Listed here are 8 films with (110) faces together with their surface energy and work function, as calculated in CP2K at the optB88-vdW level.

| crystal | crystal structure | film | surface energy (J/m²) | work function (eV) |
|---|---|---|---|---|
| SnS2(110) | Pa-3 | 9.0 Å | 0.092 | 5.57 |
| NaBi(110) | P4/mmm | 12.2 Å | 0.398 | 3.75 |
| In(110) | bcc | 8.1 Å | 0.427 | 4.10 |
| AlNi(110) | CsCl type | 16.4 Å | 1.674 | 5.01 |
| TiZn(110) | CsCl type | 6.6 Å | 1.941 | 4.47 |
| TiMoN(110) | I4_1md | 5.9 Å | 2.863 | 3.77 |
| PtW(110) | P4/mmm | 11.6 Å | 2.865 | 4.94 |
| TaC(110) | rock salt | 9.5 Å | 3.580 | 4.35 |

The surface energy shows no obvious dependence on the work function across the table. The surface energy is highest for TaC(110), at 3.580 J/m², and lowest for SnS2(110), at 0.092 J/m². With nearly identical work function (3.75 eV for NaBi(110), 3.77 eV for TiMoN(110)), the two crystals still show a clear difference in surface energy: 0.398 J/m² and 2.863 J/m² respectively.